### Crystals that contain antimony: density of states near the Fermi level and density

This screening covers 9 crystals that contain antimony. For each crystal, the density of states near the Fermi level and density were computed at the PBEsol level using the unnamed plane-wave code.

```
crystal     structure  DOS within 0.2 eV of the Fermi level (states/eV per atom)  density (g/cm³)
La2InNiSb4      P-4m2                                                      0.282             7.74
Sm2AgAuSb4      P-4m2                                                      2.157             9.38
Ga3Sb2N5          R3m                                                      0.179             6.43
In2Au2PdSb        R3m                                                      0.422            10.66
NbSbS4           Cmmm                                                      0.301             4.22
CdSnSbBr         Pmmn                                                      0.271             6.57
Ga3Sb2P          P3m1                                                      0.048             5.22
In3SbTe2         Immm                                                      0.295             7.01
Au2PbSbP         Amm2                                                      0.357             9.94
```

Of all crystals listed, In2Au2PdSb has the highest density (10.66 g/cm³). NbSbS4 has the lowest density (4.22 g/cm³). In this table, density and density of states near the Fermi level mostly rise together. A few crystals may depart from this.

The trend does not hold for CdSnSbBr and NbSbS4. CdSnSbBr has a higher density than NbSbS4 (6.57 g/cm³ and 4.22 g/cm³). Its density of states near the Fermi level of 0.271 states/eV per atom is still lower than the 0.301 states/eV per atom of NbSbS4. 3 crystals in the table contain gold. Their mean density is 9.99 g/cm³. The remaining crystals average 6.20 g/cm³.